## Films with (001) faces that contain cobalt: surface energy and mean nearest-neighbour distance

Here we compare surface energy and mean nearest-neighbour distance for 13 films with (001) faces that contain cobalt. The values come from calculations with MACE-MPA-0, run in MACE 0.3.16.

```
crystal        crystal structure    film  surface energy (J/m²)  mean nearest-neighbour distance (Å)
CoPt(001)                   Pmma   4.6 Å                  1.669                               2.5895
CoRu3(001)                  C2/m  13.7 Å                  2.613                               2.5655
CoPd(001)                   C2/m  13.1 Å                  1.704                               2.5230
CoSb2(001)                P2_1/c   5.8 Å                  0.767                               2.4853
Co2NiCu2(001)               Immm  12.4 Å                  2.794                               2.4684
AlCo2Cu(001)                C2/c   6.2 Å                  1.530                               2.4465
FeCo(001)                   Imma  16.1 Å                  2.293                               2.4453
Co2Ni2Cu(001)               Immm   6.2 Å                  2.713                               2.4315
AlCo(001)                  P2_13   9.2 Å                  2.027                               2.3816
CoPtSi2(001)                P2_1   4.7 Å                  0.815                               2.3691
TiCoSi(001)                 Pnma  10.4 Å                  2.772                               2.3659
Co(001)                    Fd-3m   7.6 Å                  2.435                               2.3324
CoS2(001)                   Pa-3   8.1 Å                  0.443                               2.1831
```

Of all the crystals here, CoPt(001) has the largest mean nearest-neighbour distance. Its value is 2.5895 Å. The smallest mean nearest-neighbour distance is that of CoS2(001), 2.1831 Å. Knowing the mean nearest-neighbour distance of a crystal here does not help predict its surface energy. AlCo(001) and CoPtSi2(001) have nearly the same mean nearest-neighbour distance, 2.3816 Å and 2.3691 Å. Their surface energy differs clearly: 2.027 J/m² against 0.815 J/m².